Crystals of four elements: band gaps

The table holds band gaps for 12 crystals of four elements. The values come from HSE03 calculations run in VASP 6.6.1. Structures had been relaxed with r2SCAN before these calculations. The mean atomic mass column follows directly from each formula.

| crystal | structure | mean atomic mass (u) | band gap (eV) |
|---|---|---|---|
| NaLiTa2S6 | Cmmm | 58.42 | 0.0 |
| ScCuSeS | Pmm2 | 54.88 | 2.0 |
| HfTi2WO8 | C2/m | 48.84 | 0.0 |
| BaCuAgO2 | C2/c | 68.15 | 3.0 |
| Sr2HfTiO6 | P4/mmm | 49.76 | 3.6 |
| ScAgTeS | I2_12_12_1 | 78.12 | 1.7 |
| Sr2TiRuO6 | P4/mmm | 42.02 | 0.0 |
| Sc2PbB2Se7 | R32 | 72.63 | 2.5 |
| Li2NbVO6 | Fm-3m | 25.37 | 1.5 |
| Na3ScI4F2 | I4/mmm | 65.95 | 3.6 |
| Na3ScCl4F2 | I4/mmm | 29.37 | 5.5 |
| BaSc2FeO6 | R-3 | 37.91 | 2.6 |

The mean band gap is 3.0 eV among the 6 crystals that contain scandium and 1.4 eV among the rest. In this table, band gap and mean atomic mass show no clear relation.